Calculations with PBEsol+D3(BJ)-ATM in the unnamed plane-wave code were carried out for 9 crystals that contain oxygen, and the resulting mean nearest-neighbour distance and density are collected below.

```
crystal            mean nearest-neighbour distance (Å)  density (g/cm³)
ThO2 (fluorite)                                  2.396            10.35
KLaHf2O6 (P4/mmm)                                2.192             7.77
LaCuO2 (R-3m)                                    1.939             5.60
YAlO3 (R-3c)                                     1.946             5.50
CuScO2 (R-3m)                                    1.877             4.74
ZrTiO4 (I-4m2)                                   1.971             4.46
LiAlO2 (R-3m)                                    1.949             3.48
LiAlO2 (P4_12_12)                                1.795             2.67
LiHO (P4/nmm)                                    1.291             1.62
```

A higher density mostly goes with a larger mean nearest-neighbour distance. An exception is seen for LaCuO2 and ZrTiO4: LaCuO2 has the higher density of the two (5.60 g/cm³ against 4.46 g/cm³), yet its mean nearest-neighbour distance is smaller (1.939 Å against 1.971 Å). The tendency is also broken by CuScO2 and LiAlO2 (R-3m): the density is higher for CuScO2 (4.74 g/cm³) than for LiAlO2 (R-3m) (3.48 g/cm³), yet the mean nearest-neighbour distance of CuScO2, 1.877 Å, is smaller than the 1.949 Å found for LiAlO2 (R-3m).